The table below lists the longitudinal speed of sound and density of 14 crystals of space group Pmmm that contain germanium, as calculated with MACE-MPA-0 in MACE.

| crystal | longitudinal speed of sound (km/s) | density (g/cm³) |
|---|---|---|
| HfSi2GeO8 | 8.1 | 6.24 |
| ZrGeO4 | 7.6 | 5.41 |
| ZrHfTiGeO8 | 7.3 | 6.17 |
| HfSiGeSnO8 | 7.1 | 6.68 |
| Hf4Ti2SiGeO16 | 7.0 | 7.21 |
| Hf2SiGeO8 | 6.8 | 7.43 |
| ZrHfGeSnO8 | 6.8 | 6.70 |
| Hf4TiSiGeSnO16 | 6.7 | 7.48 |
| HfGeSn2O8 | 6.6 | 7.13 |
| HfGeO4 | 6.4 | 7.68 |
| Ti3TaSi2Ge2 | 5.5 | 6.92 |
| ZrTaSiGe | 5.0 | 8.84 |
| ZrHfSiGe | 4.8 | 8.23 |
| HfWSiGe | 4.7 | 11.71 |

Comparing the columns shows that a lower density mostly accompanies a higher longitudinal speed of sound, even if the pattern has exceptions. One exception is Hf2SiGeO8 compared with Ti3TaSi2Ge2. Although the longitudinal speed of sound of Hf2SiGeO8 is higher, at 6.8 km/s against 5.5 km/s, its density of 7.43 g/cm³ is higher than the 6.92 g/cm³ of Ti3TaSi2Ge2. If the crystals that contain oxygen are taken separately, their 10 values of density average 6.81 g/cm³, whereas the others average 8.93 g/cm³.